The table lists volume per atom and density for 17 crystals of space group R-3m, calculated with r2SCAN in the unnamed plane-wave code. Mean atomic masses come from the chemical formulas, not from the calculations.

```json
[
  {"crystal": "Be3C2", "volume per atom (Å³)": 6.9, "density (g/cm³)": 2.5, "mean atomic mass (u)": 10.2},
  {"crystal": "MgO2", "volume per atom (Å³)": 10.0, "density (g/cm³)": 3.1, "mean atomic mass (u)": 18.8},
  {"crystal": "Mn", "volume per atom (Å³)": 11.1, "density (g/cm³)": 8.2, "mean atomic mass (u)": 54.9},
  {"crystal": "Ti3C2", "volume per atom (Å³)": 12.1, "density (g/cm³)": 4.6, "mean atomic mass (u)": 33.5},
  {"crystal": "Zr3N2", "volume per atom (Å³)": 14.6, "density (g/cm³)": 6.9, "mean atomic mass (u)": 60.3},
  {"crystal": "Au", "volume per atom (Å³)": 17.7, "density (g/cm³)": 18.5, "mean atomic mass (u)": 197.0},
  {"crystal": "Sc2C", "volume per atom (Å³)": 17.7, "density (g/cm³)": 3.2, "mean atomic mass (u)": 34.0},
  {"crystal": "Ca2SeO", "volume per atom (Å³)": 19.4, "density (g/cm³)": 3.8, "mean atomic mass (u)": 43.8},
  {"crystal": "Sr2SeO", "volume per atom (Å³)": 23.3, "density (g/cm³)": 4.8, "mean atomic mass (u)": 67.6},
  {"crystal": "GePbSe2", "volume per atom (Å³)": 25.7, "density (g/cm³)": 7.1, "mean atomic mass (u)": 109.4},
  {"crystal": "LaLuAs2", "volume per atom (Å³)": 26.2, "density (g/cm³)": 7.3, "mean atomic mass (u)": 115.9},
  {"crystal": "Ba2SeO", "volume per atom (Å³)": 28.0, "density (g/cm³)": 5.5, "mean atomic mass (u)": 92.4},
  {"crystal": "LuAgTe2", "volume per atom (Å³)": 28.4, "density (g/cm³)": 7.9, "mean atomic mass (u)": 134.5},
  {"crystal": "Ca2AsI", "volume per atom (Å³)": 31.1, "density (g/cm³)": 3.8, "mean atomic mass (u)": 70.5},
  {"crystal": "TlBr2", "volume per atom (Å³)": 32.9, "density (g/cm³)": 6.1, "mean atomic mass (u)": 121.4},
  {"crystal": "NaI", "volume per atom (Å³)": 33.9, "density (g/cm³)": 3.7, "mean atomic mass (u)": 74.9},
  {"crystal": "Ba2SeS", "volume per atom (Å³)": 34.9, "density (g/cm³)": 4.6, "mean atomic mass (u)": 96.4}
]
```

In this table, a higher mean atomic mass usually comes with a larger volume per atom. The tendency fails for Au compared with Ca2AsI. Its mean atomic mass is higher (197.0 u against 70.5 u), but its volume per atom is smaller (17.7 Å³ against 31.1 Å³). The 3 crystals that contain carbon have a mean volume per atom of 12.2 Å³, the others one of 24.1 Å³. The volume per atom increases at each step down the group: Ca2SeO 19.4 Å³, Sr2SeO 23.3 Å³, Ba2SeO 28.0 Å³.